# Computed bulk modulus and band gap for a set of crystals that contain germanium

The table below lists the bulk modulus and band gap of 13 crystals that contain germanium, all calculated with LDA in the unnamed code.

| crystal | structure | bulk modulus (GPa) | band gap (eV) |
|---|---|---|---|
| CoGe | P2_13 | 197 | 0.00 |
| MoGe2 | I4/mmm | 188 | 0.00 |
| GeS | Cmcm | 48 | 0.08 |
| Cs2GeF6 | Fm-3m | 24 | 6.52 |
| GeSe | Fm-3m | 71 | 0.34 |
| GeSe2 | I-42d | 18 | 1.03 |
| SiGe | P6_3mc | 85 | 0.32 |
| Bi4Ge3O12 | I-43d | 65 | 3.64 |
| Fe3Ge | Pm-3m | 207 | 0.00 |
| LiGeN | P6_3mc | 77 | 1.51 |
| GeAs | I4mm | 73 | 0.00 |
| YGe3 | Cmcm | 88 | 0.00 |
| NiGe | Pnma | 165 | 0.00 |

On the whole, the bulk modulus is lower in crystals whose band gap is larger, although not in every case. One exception is LiGeN: its band gap of 1.51 eV is larger than that of GeS (0.08 eV), but its bulk modulus, 77 GPa, is higher than the 48 GPa of GeS. The same kind of deviation appears for SiGe relative to GeAs. Here SiGe has the larger band gap, 0.32 eV against 0.00 eV, and yet a bulk modulus of 85 GPa, which is higher than the value of 73 GPa for GeAs.